### Table of mean nearest-neighbour distance, formation energy and density, crystals that contain tantalum

Calculated mean nearest-neighbour distance, formation energy and density for 8 crystals that contain tantalum follow. Method: PBE+D3(BJ), program: VASP. The mass column is derived from the formula alone.

```
crystal      structure  mean nearest-neighbour distance (Å)  formation energy (eV/atom)  mean atomic mass (u)  density (g/cm³)
ZrTaS4           P-6m2                                2.518                      -1.287                 66.74            5.503
ZrHfTa2S8         P2/m                                2.482                      -1.388                 74.01            6.193
TaSbC2            P3m1                                2.111                       0.610                 81.68            7.981
Hf3Ta2Se4S6       P3m1                                2.541                      -1.294                 93.71            7.314
HfTaVSe6          P3m1                                2.584                      -0.898                 98.25            7.635
Ta3WSe5S3           Pm                                2.492                      -0.876                101.48            8.365
TaInSe4           P2/m                                2.617                      -0.526                101.94            7.025
TaAsBr           P-6m2                                2.673                      -0.293                111.93            9.056
```

- Density and mean atomic mass tend to rise together: where density is higher, mean atomic mass is usually higher.
- Compare TaSbC2 and TaInSe4: density is 7.981 g/cm³ and 7.025 g/cm³, mean atomic mass is 81.68 u and 101.94 u. So TaSbC2 has the higher density but the lower mean atomic mass.
- Despite heavier atoms, TaInSe4 is less dense than TaSbC2. Its atoms take up more room, 24.1 Å³ per atom against 17.0 Å³. With density equal to mean atomic mass over volume per atom, that explains the difference.
- Of all entries, TaAsBr shows the highest density (9.056 g/cm³) and ZrTaS4 the lowest (5.503 g/cm³).
- Averaged over the 4 crystals that contain sulfur, density is 6.844 g/cm³. Over the remaining crystals it is 7.924 g/cm³.